The minimum optical phonon frequency, formation energy and maximum zone-centre phonon frequency without LO shift of 15 crystals that contain cobalt were calculated with PET-OMat-S, using UPET, and are given in the table.

```
crystal               min. optical phonon at Γ (cm⁻¹)  formation energy (eV/atom)  max. phonon at Γ, no LO shift (cm⁻¹)
ZrCoP (half-Heusler)                           259.38                       -1.00                                   297
AlFe2Co3 (P4/mmm)                              144.20                       -0.23                                   341
VCo2MoSi2 (Pmn2_1)                             142.07                       -0.55                                   439
AlCoAgPt (F-43m)                               130.58                       -0.19                                   237
CoRu3Si3Ge (Pm)                                118.86                       -0.44                                   428
CoPdPtRu (Pmmm)                                112.96                        0.14                                   217
Al10CoMo (R-3)                                 108.06                       -0.16                                   407
CoNi2PtSi2Ge2 (Pm)                             104.62                       -0.40                                   379
Fe5CoNi4 (C2/m)                                 99.72                       -0.04                                   283
CoCu (P2/m)                                     99.48                        0.14                                   266
Co3Au (Cu3Au type)                              94.61                        0.15                                   224
Al5Co4Au (Cm)                                   91.99                       -0.34                                   374
CoPtRu2Si8 (R3m)                                54.26                       -0.38                                   361
InCoAgSb (Pmn2_1)                               41.30                        0.09                                   232
CeCo3Ag2 (P6/mmm)                              -49.27                        0.14                                   254
```

VCo2MoSi2 has the highest maximum zone-centre phonon frequency without LO shift at 439 cm⁻¹. CoPdPtRu has the lowest maximum zone-centre phonon frequency without LO shift at 217 cm⁻¹. A higher maximum zone-centre phonon frequency without LO shift generally goes with a lower formation energy here, though not in every case. Al10CoMo and ZrCoP go against this: Al10CoMo has the higher maximum zone-centre phonon frequency without LO shift (407 cm⁻¹ against 297 cm⁻¹) but the higher formation energy (-0.16 eV/atom against -1.00 eV/atom). For the 4 crystals that contain silicon, mean maximum zone-centre phonon frequency without LO shift is 402 cm⁻¹. For all others it is 285 cm⁻¹.

Imaginary frequencies are written as negative values here. Any such value means the structure is not stable in this form.